Density and volume per atom calculated for crystals with the zinc-blende structure

This memo collects calculated density and volume per atom for 9 crystals with the zinc-blende structure. The calculations were run with B3LYP in VASP. No calculation was needed for the mean atomic mass, since it follows from the formula.

```
crystal  density (g/cm³)  volume per atom (Å³)  mean atomic mass (u)
SnSe                 4.1                  40.1                 98.84
GaN                  5.9                  11.8                 41.87
AuW                 12.6                  25.1                190.41
BAs                  5.1                  14.1                 42.87
GaAs                 5.0                  24.0                 72.32
GaSb                 5.2                  30.3                 95.74
CdTe                 5.3                  37.3                120.00
SiO                  2.3                  15.8                 22.04
GaP                  3.9                  21.2                 50.35
```

Of the crystals in the table, SnSe has the largest volume per atom, at 40.1 Å³, and GaN has the smallest, at 11.8 Å³. In most cases, a higher mean atomic mass goes together with a larger volume per atom.

One exception: AuW has a higher mean atomic mass than SnSe (190.41 u against 98.84 u), while the volume per atom of AuW is smaller (25.1 Å³ against 40.1 Å³). The series GaN 11.8 Å³, GaP 21.2 Å³, GaAs 24.0 Å³, GaSb 30.3 Å³ replaces one element by the next one down its group. The volume per atom increases at every step.